# Calculated shear modulus, formation energy and bulk modulus of crystals of four elements

Below are 6 crystals of four elements. The shear modulus, formation energy and bulk modulus shown for them are LDA results from VASP 6.6.1. The mean atomic mass needs no calculation of this kind. You can read it off the formula.

| crystal | structure | shear modulus (GPa) | formation energy (eV/atom) | mean atomic mass (u) | bulk modulus (GPa) |
|---|---|---|---|---|---|
| Al2GaInO6 | Cm | 41.67 | −2.6725 | 33.45 | 149 |
| MgZn2CdO4 | P-4m2 | 32.21 | −1.8899 | 41.43 | 142 |
| B3SbAsP | P3m1 | 117.10 | 0.0833 | 43.35 | 138 |
| YScInN3 | P3m1 | 111.97 | −1.4450 | 48.45 | 198 |
| Ni2PdPtSi2 | P3m1 | 51.45 | −0.5375 | 79.18 | 173 |
| Cs2Sn2Br3Cl3 | Cm | 10.66 | −1.5337 | 84.93 | 28 |

B3SbAsP has the highest formation energy here, 0.0833 eV/atom. Al2GaInO6 has the lowest, −2.6725 eV/atom. The formation energy and the shear modulus tend to move together. A higher formation energy usually comes with a higher shear modulus. There can be exceptions. Not every pair follows this. For Cs2Sn2Br3Cl3, the formation energy is −1.5337 eV/atom, above the −2.6725 eV/atom of Al2GaInO6. But the shear modulus of Cs2Sn2Br3Cl3 is 10.66 GPa, which is lower than the 41.67 GPa of Al2GaInO6.